For 17 crystals of three elements, the formation energy and mean nearest-neighbour distance were calculated with PW91 in VASP 6.6.1. The values are given below.

```
crystal,structure,formation energy (eV/atom),mean nearest-neighbour distance (Å)
Mn6PtIr,P-6m2,-0.21,2.4295
HfTiN2,P-6m2,-1.68,2.1921
Ni6AsP2,P-6,-0.42,2.3012
ZnFeO2,P4/mmm,-1.07,2.1379
Mg2AsH,P4/mmm,-0.41,2.2917
IrRuGe,P6_3/mmc,0.04,2.5638
SiSn2C,P-4m2,0.66,2.3715
TiMoN2,P3m1,-1.00,2.1476
Si5GeSn2,Cm,0.16,2.4561
WMoO6,P4mm,-2.14,1.8241
LaNi2Si,R-3m,-0.67,2.5279
ZrHfN2,P-6m2,-1.76,2.2798
TaRu3W4,P4/mmm,0.07,2.7275
Al2SbP,R3m,-0.35,2.4675
LiAlGe,P4/nmm,-0.26,2.6345
LaCu2Si,R-3m,-0.39,2.5960
AgPt3B,P6/mmm,-0.21,2.2831
```

Of all entries, the formation energy is highest for SiSn2C, at 0.66 eV/atom, and lowest for WMoO6, at -2.14 eV/atom. A higher formation energy tends to go with a larger mean nearest-neighbour distance, though not in every case. AgPt3B and LaNi2Si run against this. AgPt3B has the higher formation energy (-0.21 eV/atom against -0.67 eV/atom), but its mean nearest-neighbour distance, 2.2831 Å, is smaller than the 2.5279 Å of LaNi2Si. The 3 crystals that contain nitrogen have a mean formation energy of -1.48 eV/atom, the others one of -0.37 eV/atom.